The table below lists the change in volume per atom and distance to the site's neighbours I have calculated so far for 14 point defects in crystals that contain oxygen, using PET-OMat-S+D3(BJ) in UPET 0.3.1.

| crystal | crystal structure | defect | change in volume (%) | mean distance to neighbours (Å) |
|---|---|---|---|---|
| PbTiO3 | P4mm | 25% Ga | 2.11 | 2.571 |
| Sc3InO6 | R3 | Hg-doped, cell of 40 atoms | 1.16 | 2.436 |
| ZnO | zinc blende | Hg-doped, cell of 32 atoms | 2.45 | 2.255 |
| Mg7ZnO8 | Cmmm | F-doped, cell of 32 atoms | 3.00 | 2.224 |
| MgZn3O4 | Amm2 | F-doped, cell of 32 atoms | 2.08 | 2.201 |
| SnSiO4 | I4_1/amd | 25% Ta | -0.78 | 2.131 |
| GeO2 | rutile | 25% In | 10.41 | 2.102 |
| MgSnO3 | R-3 | Ga-doped, cell of 40 atoms | -0.61 | 2.062 |
| MgGeO3 | Cm | Ga-doped, cell of 30 atoms | 1.10 | 2.048 |
| CaSnB2O6 | R-3 | Ga-doped, cell of 40 atoms | -0.68 | 2.022 |
| Na3VO4 | I-42m | Sn-doped, cell of 32 atoms | 2.86 | 1.971 |
| SiGeN2O | Cc | 25% Ga | 3.53 | 1.878 |
| CsLiTeO4 | I-4 | Ta-doped, cell of 28 atoms | 1.49 | 1.866 |
| ZnSi2SnO7 | C2 | B-doped, cell of 33 atoms | -1.94 | 1.482 |

In this table, the distance to the site's neighbours and the change in volume per atom show no clear connection. Although SnSiO4 with 25% Ta (2.131 Å) and GeO2 with 25% In (2.102 Å) are nearly equal in distance to the site's neighbours, they differ clearly in change in volume per atom, with -0.78 % and 10.41 % respectively. The mean distance to the site's neighbours differs between the two groups, at 1.830 Å for the 3 crystals that contain silicon and 2.160 Å for all others. I find the largest distance to the site's neighbours for PbTiO3 with 25% Ga, at 2.571 Å, and the smallest distance to the site's neighbours for B-doped ZnSi2SnO7, at 1.482 Å.